**Crystals of two elements, with calculated maximum zone-centre phonon frequency without LO shift, volume per atom and density of states near the Fermi level**

For 11 crystals of two elements, the maximum zone-centre phonon frequency without LO shift, volume per atom and density of states near the Fermi level were calculated with optB86b-vdW, using VASP. The results are given in the following table. Mean atomic masses follow from the formulas alone and are not part of the computed results.

\begin{tabular}{lrrrrr}
\hline
crystal & structure & max. phonon at Γ, no LO shift (cm⁻¹) & volume per atom (Å³) & mean atomic mass (u) & DOS within 0.2 eV of the Fermi level (states/eV per atom) \\
\hline
Mg2Sn & antifluorite & 214 & 25.98 & 55.77 & 0.081 \\
LiPb & Fd-3m & 213 & 25.32 & 107.07 & 0.436 \\
PtTe2 & CdI2 type & 165 & 25.05 & 150.09 & 0.438 \\
LuPt3 & Cu3Au type & 168 & 16.69 & 190.05 & 0.736 \\
TiAl & WC type & 340 & 16.43 & 37.42 & 1.227 \\
Pt2Si & antifluorite & 324 & 15.59 & 139.41 & 0.594 \\
Pd2Si & antifluorite & 316 & 15.42 & 80.31 & 0.596 \\
RhRu3 & Cu3Au type & 180 & 13.62 & 101.53 & 0.981 \\
Ni2Si & antifluorite & 393 & 12.35 & 48.49 & 0.706 \\
NbN & NiAs type & 655 & 10.61 & 53.46 & 0.198 \\
MoC & rock salt & 390 & 10.34 & 53.98 & 0.640 \\
\hline
\end{tabular}

The highest maximum zone-centre phonon frequency without LO shift in the table is that of NbN, at 655 cm⁻¹, and the lowest is that of PtTe2, at 165 cm⁻¹. The data indicate that a lower mean atomic mass is usually found alongside a higher maximum zone-centre phonon frequency without LO shift. Against the tendency, Pt2Si shows a higher maximum zone-centre phonon frequency without LO shift than Mg2Sn (324 cm⁻¹ against 214 cm⁻¹) together with a higher mean atomic mass (139.41 u against 55.77 u). Likewise, NbN has the higher maximum zone-centre phonon frequency without LO shift when compared with TiAl, with 655 cm⁻¹ against 340 cm⁻¹. Its mean atomic mass is nevertheless higher: 53.46 u for NbN and 37.42 u for TiAl. The maximum zone-centre phonon frequency without LO shift follows no single direction in the series Ni2Si 393 cm⁻¹, Pd2Si 316 cm⁻¹, Pt2Si 324 cm⁻¹, in which one element descends its group.